### Tellurium vacancies: maximum shift of a host atom and gap between filled and empty levels

The maximum shift of a host atom and gap between filled and empty levels given here for 11 tellurium vacancies are computed values. They come from rev-vdW-DF2 calculations carried out with VASP.

```
crystal,crystal structure,defect,max. shift of a host atom (Å),gap between filled and empty levels (eV)
Mo4Te7S,P3m1,"Te vacancy (site 3 of 7), cell of 35 atoms",0.23,0.000
W2Mo2Te7S,Pm,"Te vacancy (site 6 of 7), cell of 23 atoms",0.12,0.000
Mo4Te6SeS,P3m1,"Te vacancy (site 3 of 6), cell of 35 atoms",0.14,0.000
WMoTe3Se,Cm,"Te vacancy (site 6 of 6), cell of 23 atoms",0.09,0.000
W2Mo2Te5Se3,P3m1,"Te vacancy (site 1 of 5), cell of 35 atoms",0.06,0.062
SnBiSbTe4,R3m,"Te vacancy (next to 3 Sb and 3 Sn), cell of 27 atoms",0.24,0.139
Sb2Te2Se,P-1,"Te vacancy (site 1 of 3), cell of 29 atoms",0.43,0.180
MnBi2Te4,R-3m,"Te vacancy (3-fold site), +3% biaxial strain in the (0001) plane, cell of 27 atoms",0.42,0.208
Sc2Ge2Te5,P-3m1,"Te vacancy (next to 3 Ge and 3 Sc), cell of 35 atoms",0.58,0.333
W3MoTe3Se5,P3m1,"Te vacancy (site 1 of 3), cell of 35 atoms",0.24,0.456
Ge4TeSe2S,Pm,"Te vacancy, cell of 31 atoms",0.60,0.464
```

The gap between filled and empty levels generally increases with the maximum shift of a host atom. This holds for most, though not necessarily all, of the crystals. An example against the trend is the Te vacancy in Mo4Te7S. Its maximum shift of a host atom of 0.23 Å exceeds the 0.06 Å of the Te vacancy in W2Mo2Te5Se3. Its gap between filled and empty levels of 0.000 eV is nonetheless smaller than that of the Te vacancy in W2Mo2Te5Se3, which is 0.062 eV. Of the crystals listed, 6 contain molybdenum. These have a mean gap between filled and empty levels of 0.086 eV, compared with 0.265 eV for the remainder.